The table below lists 16 aluminium vacancies with their outward shift of the neighbours and maximum atomic spin moment, all calculated with PBEsol in the unnamed code.

```
crystal,crystal structure,defect,mean outward shift of neighbours (Å),max. spin moment of an atom (μB)
Na7Al3O8,P-1,"Al vacancy (site 3 of 3), cell of 35 atoms",0.329,0.8
AlN,zinc blende,"Al vacancy, cell of 53 atoms",0.215,0.4
ScAlN2,P4/mmm,"Al vacancy, cell of 31 atoms",0.211,0.1
Al2O3,C2/m,"Al vacancy (6-fold site), cell of 29 atoms",0.205,0.4
Al2GaN3,Cmc2_1,"Al vacancy (site 1 of 2), cell of 47 atoms",0.199,0.4
Ti2AlCuO6,R3,"Al vacancy, cell of 39 atoms",0.192,0.5
Al2NiO4,spinel,"Al vacancy, cell of 27 atoms",0.184,1.7
LiAl5O8,Pmna,"Al vacancy (site 3 of 3), cell of 27 atoms",0.173,0.4
TaAlO4,Pbcn,"Al vacancy, cell of 47 atoms",0.163,0.3
Mg3Al2N4,C2/c,"Al vacancy, cell of 35 atoms",0.157,0.3
TaNbAl2O8,Cm,"Al vacancy (site 1 of 2), cell of 35 atoms",0.145,0.4
NbAlCo2,Heusler,"Al vacancy, cell of 31 atoms",0.003,0.9
Al4CoNi3,Im-3m,"Al vacancy, cell of 31 atoms",-0.010,0.6
AlPO4,I-4,"Al vacancy, −1% biaxial strain in the (001) plane, cell of 29 atoms",-0.060,0.4
MnZnAl4Te8,C2,"Al vacancy (site 2 of 2), cell of 27 atoms",-0.285,3.8
GaAlSb2,P3m1,"Al vacancy (site 3 of 3), cell of 35 atoms",-0.331,0.1
```

The outward shift of the neighbours ranges from -0.331 Å for the Al vacancy in GaAlSb2 up to 0.329 Å for the Al vacancy in Na7Al3O8. For this set of crystals, the outward shift of the neighbours and the maximum atomic spin moment vary without any clear link between them.